For 9 films with (100) faces, the density of states near the Fermi level and work function were calculated with rev-vdW-DF2, using CP2K, and the results are collected in the following table.

```
crystal,crystal structure,film,DOS within 0.2 eV of the Fermi level (states/eV per atom),work function (eV)
TaPtWSi2Ge(100),–,"8 Å, Pt at the surface",0.67,5.06
WP2(100),C2/m,11.2 Å,0.49,5.04
PdPtSi2(100),Pmn2_1,3.5 Å,0.60,5.02
Nb3Pt2W3Si6Ge4(100),–,"12 Å, Pt at the surface",0.52,5.02
NbWSi2Ge2(100),–,"12 Å, Ge at the surface",0.53,4.65
Hf2Ge2SbP(100),–,"8 Å, P at the surface",0.61,4.58
InAg(100),–,"7 Å, In at the surface",0.49,4.29
Pt2Ge3Pb(100),–,"12 Å, Pb at the surface",0.53,4.22
Nb2Mo3(100),C2/m,6.5 Å,1.19,3.81
```

No clear relation between the density of states near the Fermi level and the work function is evident in this table.